Films that contain iron, calculated density of states near the Fermi level and maximum atomic spin moment

Below are density of states near the Fermi level and maximum atomic spin moment for 14 films that contain iron. These are calculated values, obtained with r2SCAN+rVV10 in VASP 6.6.1. Relaxation of the structures was done earlier with PBEsol, not with the method used here.

| crystal | crystal structure | film | DOS within 0.2 eV of the Fermi level (states/eV per atom) | max. spin moment of an atom (μB) |
|---|---|---|---|---|
| Fe3Pd(111) | Cu3Au type | 6.4 Å | 1.0 | 3.07 |
| FeNi(110) | P4/mmm | 5.2 Å | 0.9 | 3.16 |
| MnAlFe2(110) | Heusler | 7.9 Å | 0.8 | 3.10 |
| Fe2PdPt(100) | I4/mmm | 5.7 Å | 0.8 | 3.34 |
| MnFe2Co2(001) | Immm | 12.3 Å | 0.8 | 3.12 |
| MnFeNi(110) | I4mm | 6.9 Å | 0.7 | 3.93 |
| Fe4Co(001) | I4/mmm | 14.1 Å | 0.7 | 3.10 |
| Fe3Ge(111) | Cu3Au type | 8.3 Å | 0.7 | 2.70 |
| AlFe3(111) | Cu3Au type | 8.3 Å | 0.7 | 2.71 |
| FeSb2(010) | Pnnm | 12.9 Å | 0.6 | 2.42 |
| Fe3Te4Se2(010) | – | 9 Å, Se at the surface | 0.6 | 2.46 |
| LiFe6Ge4(0001) | R-3m | 19.1 Å | 0.5 | 2.53 |
| Fe2B(101) | I4/mcm | 6.4 Å | 0.4 | 2.80 |
| FeB4(010) | Pnnm | 7.9 Å | 0.3 | 1.13 |

Where the density of states near the Fermi level is higher, the maximum atomic spin moment is mostly larger too. An exception: Fe3Pd(111) has a higher density of states near the Fermi level than MnFeNi(110) (1.0 states/eV per atom against 0.7 states/eV per atom), yet its maximum atomic spin moment of 3.07 μB is smaller than the 3.93 μB of MnFeNi(110). Splitting the table, the 3 crystals that contain manganese average 3.38 μB in maximum atomic spin moment. The others average 2.67 μB.